Quasiparticle mass enhancement and Sommerfeld coefficient of crystals that contain nickel

For 20 crystals that contain nickel, the table gives the quasiparticle mass enhancement and Sommerfeld coefficient. The calculations used PBEsol+DMFT as implemented in w2dynamics 1.1.5 on the bands of Quantum ESPRESSO 7.5. The crystal structures had been relaxed beforehand with PBEsol. The calculations assume a paramagnet at 600 K. Unlike the other columns, the mean atomic mass comes from the formula, not from the calculations.

```
crystal        structure  mean atomic mass (u)  mass enhancement  Sommerfeld coefficient γ (mJ/(K²·mol of atoms))
Fe3Co4Ni           P-6m2                    58             2.480                                             13.6
Ni3Ge         Cu3Au type                    62             1.552                                              1.9
Co4Ni               Immm                    59             2.169                                             13.4
Fe2Co5Ni2Si       P4/mmm                    55             2.155                                              9.5
NiCu               P-6m2                    61             2.164                                             10.1
CoNiPt4           P4/nmm                   150             2.087                                             11.6
GaCo4Ni3          P4/mmm                    60             2.297                                             13.5
NiSe           NiAs type                    69             1.468                                              2.3
CoNi             WC type                    59             2.333                                             18.8
FeNiP              P-62m                    49             2.438                                              8.9
Mn2NiS4             C2/m                    42             2.713                                              7.5
Co6NiPd             Pmm2                    65             2.278                                             16.5
Co3Ni2Cu3           P2/m                    61             3.069                                             18.4
NiSe           rock salt                    69             1.571                                              2.4
NiBr3               R-3c                    75             1.342                                              2.4
Co3Ni4Cu            P2/m                    59             2.629                                             20.4
Al7Co3Ni2Pt2        P2/m                    62             1.500                                              2.2
NiTe           NiAs type                    93             1.331                                              1.6
NiAg2GeSe4        Pmn2_1                    83             1.600                                              2.8
NiS            NiAs type                    45             1.462                                              2.0
```

The quasiparticle mass enhancement and the Sommerfeld coefficient tend to rise together. For Mn2NiS4 and Co6NiPd the order is not as expected. Mn2NiS4 has a larger quasiparticle mass enhancement (2.713 against 2.278) and a smaller Sommerfeld coefficient (7.5 mJ/(K²·mol of atoms) against 16.5 mJ/(K²·mol of atoms)). Going down the group, the Sommerfeld coefficient changes without a consistent direction: NiS 2.0 mJ/(K²·mol of atoms), NiSe (NiAs type) 2.3 mJ/(K²·mol of atoms), NiTe 1.6 mJ/(K²·mol of atoms). Averaged over the 10 crystals that contain cobalt, the Sommerfeld coefficient is 13.8 mJ/(K²·mol of atoms). The other crystals average 4.2 mJ/(K²·mol of atoms). Whether every crystal here can be made is not shown by calculations of this kind. Some of them exist only on paper.